**Crystals that contain magnesium: volume per atom and shear modulus**

This table lists 13 crystals that contain magnesium. For each one it gives the volume per atom and shear modulus. All values were calculated with PET-OMAD-S in UPET.

| crystal | structure | volume per atom (Å³) | shear modulus (GPa) |
|---|---|---|---|
| Mg4Cd4Te3SeS4 | Imm2 | 27.522 | 14.2 |
| Mg4TeSe2S | Cm | 26.765 | 13.9 |
| Mg3W2 | Fmmm | 17.276 | 54.1 |
| MgPdSb | half-Heusler | 20.507 | 28.1 |
| MgZr | CsCl type | 21.111 | 29.1 |
| BaMg2 | P6_3/mmc | 32.436 | 10.3 |
| Mg6AsP2Br3 | R32 | 24.665 | 15.4 |
| MgZnCdTe3 | P6_3mc | 31.828 | 14.6 |
| MgGeAsP | I2_12_12_1 | 23.207 | 26.8 |
| Li2MgZnAs2 | P-4m2 | 18.176 | 37.2 |
| SrMgSi | P4/nmm | 25.067 | 32.4 |
| Mg7Zn | P-6m2 | 21.049 | 19.8 |
| Li2Mg3As2Te | P4/mmm | 20.040 | 23.0 |

For the shear modulus, the two ends are Mg3W2 at 54.1 GPa and BaMg2 at 10.3 GPa. Now compare the volume per atom with the shear modulus. A larger volume per atom mostly comes with a lower shear modulus. But look at SrMgSi and Mg7Zn. SrMgSi has the larger volume per atom, 25.067 Å³ against 21.049 Å³. Yet its shear modulus is higher: 32.4 GPa against 19.8 GPa. Split the table. The 4 crystals that contain tellurium have a mean shear modulus of 16.4 GPa. The others have 28.1 GPa.

Keep this in mind: some of these crystals exist only on paper. Calculations of this kind do not show which ones can be made.